Point defects in crystals that contain chlorine: calculated substitution energy and maximum gap near the Fermi level

Using PBEsol in GPAW, we calculated the substitution energy and maximum gap near the Fermi level of 14 point defects in crystals that contain chlorine, which the table below summarizes.

| crystal | crystal structure | defect | substitution energy (eV) | max. gap near the Fermi level (eV) |
|---|---|---|---|---|
| Ag2BrCl | R-3m | Hg-doped, cell of 28 atoms | 0.4 | 0.82 |
| CuCl | zinc blende | Se-doped, cell of 32 atoms | 0.7 | 0.57 |
| Cs3Sb2Cl9 | P321 | Pb-doped, cell of 28 atoms | 0.3 | 2.13 |
| AgCl | rock salt | Cs-doped, cell of 32 atoms | −3.1 | 0.98 |
| CsRbAgSbCl6 | F-43m | As-doped, cell of 40 atoms | 0.7 | 0.90 |
| CsRbSCl6 | F-43m | Se-doped, cell of 36 atoms | −1.0 | 2.20 |
| AlGaCl6 | – | Hg-doped, sheet, cell of 32 atoms | 3.4 | 3.34 |
| Cs2PdCl4 | P4/mmm | In-doped, cell of 28 atoms | −0.3 | 1.40 |
| KClO3 | R3m | Rb-doped, cell of 35 atoms | 0.0 | 4.98 |
| K4BrCl3 | R-3m | Sr-doped, +1% biaxial strain in the (0001) plane, cell of 32 atoms | 0.9 | 4.24 |
| SrCl2 | fluorite | Hg-doped, cell of 48 atoms | 6.2 | 3.21 |
| Cs2ReCl6 | Fm-3m | S-doped, cell of 36 atoms | 1.5 | 0.51 |
| Cs4ZnCl6 | Im-3m | S-doped, cell of 33 atoms | 3.2 | 3.05 |
| MgAg6Cl8 | Fm-3m | S-doped, cell of 30 atoms | 1.1 | 0.93 |

The maximum gap near the Fermi level is largest for Rb-doped KClO3 (4.98 eV) and smallest for S-doped Cs2ReCl6 (0.51 eV). Across these crystals, the maximum gap near the Fermi level does not follow the substitution energy in any clear way. The mean maximum gap near the Fermi level is 0.91 eV among the 4 crystals that contain silver and 2.56 eV among the rest. The defects carry no charge, and their energies assume exchange of atoms with the pure elements.